# Band gap and mean nearest-neighbour distance of sheets that contain magnesium

The table lists 8 sheets that contain magnesium with their band gap and mean nearest-neighbour distance. All values were calculated with PBEsol in VASP.

| crystal | band gap (eV) | mean nearest-neighbour distance (Å) |
|---|---|---|
| MgBi2Se4 | 0.936 | 2.7637 |
| MgGe3O4 | 2.065 | 2.0029 |
| Mg2BrCl3 | 3.555 | 2.4758 |
| MgCdI4 | 2.285 | 2.9253 |
| MgCuBr3Cl | 0.000 | 2.4708 |
| CaMgCl4 | 5.501 | 2.5598 |
| Mg2PbBr6 | 3.296 | 2.7071 |
| Mg5CdO6 | 1.986 | 1.9853 |

The mean nearest-neighbour distance says little about the band gap here. The two do not follow each other in any clear way.